We calculated the band gaps of 12 crystals that contain sulfur at the WC level with FLEUR. The values are listed in the table below. All calculations used structures that had been relaxed beforehand with PBE. Unlike the other columns, the mean atomic mass is obtained from the formula alone and not from the calculations.

\begin{tabular}{lrrr}
\hline
crystal & structure & mean atomic mass (u) & band gap (eV) \\
\hline
Pb3Te2S & P-3m1 & 151.48 & 0.6 \\
Pb6TeS5 & P2/m & 127.59 & 0.2 \\
Zn4Bi2S & P4/mmm & 101.65 & 0.0 \\
LaS & rock salt & 85.48 & 0.0 \\
Cd4SeS3 & Pmm2 & 78.10 & 0.7 \\
CsCu3S2 & P-3m1 & 64.61 & 1.7 \\
SnS2 & Fd-3m & 60.94 & 1.1 \\
Y4PS3 & Pm-3m & 60.35 & 0.0 \\
LiAgS & half-Heusler & 48.96 & 0.4 \\
NiS & NiAs type & 45.38 & 0.0 \\
MnS & rock salt & 43.50 & 0.0 \\
K8SeS3 & Pm-3m & 40.66 & 2.2 \\
\hline
\end{tabular}

For the crystals considered here, knowing the band gap gives little indication of the mean atomic mass.